A table of calculated effective hole mass, band gap and elastic constant C12 for crystals that contain phosphorus

The table lists the effective hole mass, band gap and elastic constant C12 of 10 crystals that contain phosphorus, calculated with PBE+D3(BJ) in GPAW.

```
crystal      structure  hole mass (mₑ)  band gap (eV)  C12 (GPa)
PI3                R-3            1.41          1.933       3.49
ZrPI              P3m1            1.06          1.392      20.94
ZrPCl             P3m1            1.22          1.730      22.28
TiPBr             P3m1            1.20          1.112      23.08
Al2GaAs2P        I-4m2            0.23          1.407      31.21
Be2PI             P3m1            0.51          1.540      45.53
Al3As2P           P3m1            0.28          1.358      50.04
Al3AsP2           P3m1            0.32          1.312      53.69
GaP        zinc blende            0.21          1.649      62.98
B4PN3            P-6m2            0.07          0.300     213.44
```

Of the crystals listed, B4PN3 had the highest elastic constant C12 (213.44 GPa) and PI3 the lowest (3.49 GPa). A larger effective hole mass was, as a rule, accompanied by a lower elastic constant C12. The tendency did not hold for Al3AsP2 compared with Al2GaAs2P: with a larger effective hole mass (0.32 mₑ against 0.23 mₑ), Al3AsP2 had a higher elastic constant C12, 53.69 GPa against 31.21 GPa. It is known that band gaps from PBE+D3(BJ) tend to be smaller than measured band gaps.